**Crystals that contain silver compared by elastic constant C13, elastic constant C33 and volume per atom**

The table below holds calculated values of elastic constant C13, elastic constant C33 and volume per atom for 9 crystals that contain silver. All of them come from PET-MAD-S 1.6 runs in UPET.

```
crystal,structure,C13 (GPa),C33 (GPa),volume per atom (Å³)
HfBeAg2S4,I-42m,56,82,21.2
ScAgS2,P-42_1m,50,114,19.4
InAg2Sn,P-6m2,49,102,21.3
Ag4PbSb2,R-3m,47,74,23.1
In2Ag3,R-3m,44,108,19.9
Li4AgF5,R-3m,36,163,9.2
LiAgCl2,R-3m,32,66,19.3
Ag4AsBr,R-3m,26,31,22.4
K2AgBr3,P-3m1,18,31,31.3
```

Crystals with a larger volume per atom mostly have a lower elastic constant C33. InAg2Sn breaks the pattern relative to LiAgCl2. Its volume per atom is larger (21.3 Å³ against 19.3 Å³), and still its elastic constant C33 is higher (102 GPa against 66 GPa).